Here 7 crystals that contain aluminium are listed with formation energy, maximum zone-centre phonon frequency without LO shift and mean nearest-neighbour distance. These values were calculated in MACE with MACE-MPA-0.

```
crystal            formation energy (eV/atom)  max. phonon at Γ, no LO shift (cm⁻¹)  mean nearest-neighbour distance (Å)
TaAlCuPt (F-43m)                      -0.4467                                   258                                 2.69
Y3AlO (Pm-3m)                         -1.4265                                   358                                 2.58
AlGaSbP (Pm)                          -0.3087                                   401                                 2.45
AlTlP2 (R3m)                          -0.1667                                   401                                 2.43
Al2CS (I-42d)                         -0.6098                                   644                                 2.06
TaAlO4 (Pbcn)                         -3.0965                                   813                                 1.91
KHf2AlO6 (P4/mmm)                     -2.5830                                   818                                 2.20
```

The maximum zone-centre phonon frequency without LO shift is highest for KHf2AlO6 (818 cm⁻¹). It is lowest for TaAlCuPt (258 cm⁻¹). A larger mean nearest-neighbour distance mostly goes with a lower maximum zone-centre phonon frequency without LO shift. This is a tendency, not a strict rule. The tendency fails for KHf2AlO6 and Al2CS. The mean nearest-neighbour distance is 2.20 Å for KHf2AlO6 and 2.06 Å for Al2CS. The maximum zone-centre phonon frequency without LO shift is 818 cm⁻¹ for KHf2AlO6 and 644 cm⁻¹ for Al2CS, so that of KHf2AlO6 is higher. In the table, 3 crystals contain oxygen. Their mean maximum zone-centre phonon frequency without LO shift is 663 cm⁻¹, against 426 cm⁻¹ for the rest.